Using AM05 in SIESTA, we calculated the lattice parameter a and formation energy of 12 crystals of space group R3 that contain oxygen, and the results are collected in the table below. The mean atomic mass is given by the formula of each crystal, not by the calculations.

| crystal | a (Å) | mean atomic mass (u) | formation energy (eV/atom) |
|---|---|---|---|
| FeRuBi2O6 | 5.6539 | 67.1 | -1.0528 |
| YScAl2O6 | 5.2070 | 28.4 | -3.2142 |
| Al2RuBiO6 | 5.2127 | 46.0 | -1.8437 |
| LaY2ScO6 | 5.7856 | 45.8 | -3.5407 |
| YAl3O6 | 5.0419 | 26.6 | -3.1075 |
| Mg2SiGeO6 | 4.9788 | 24.5 | -2.3531 |
| Fe2RuBiO6 | 5.3118 | 51.8 | -1.0663 |
| Ti2FeRuO6 | 4.9559 | 34.9 | -2.1100 |
| Sc3GaO6 | 5.2591 | 30.1 | -3.1371 |
| AlIn3O6 | 5.3785 | 46.7 | -1.8855 |
| NaLiNb2O6 | 5.3663 | 31.2 | -2.5479 |
| Ti2RuBiO6 | 5.4656 | 50.2 | -1.9609 |

Where the lattice parameter a is larger, the mean atomic mass is usually higher as well. The comparison of LaY2ScO6 with Fe2RuBiO6 goes against the trend. With 5.7856 Å to 5.3118 Å, LaY2ScO6 has the larger lattice parameter a, but with 45.8 u to 51.8 u, its mean atomic mass is the lower of the two. Another pair that goes against the trend is YScAl2O6 and Ti2FeRuO6. Although YScAl2O6 has a larger lattice parameter a (5.2070 Å, against 4.9559 Å for Ti2FeRuO6), its mean atomic mass is lower: 28.4 u as opposed to 34.9 u.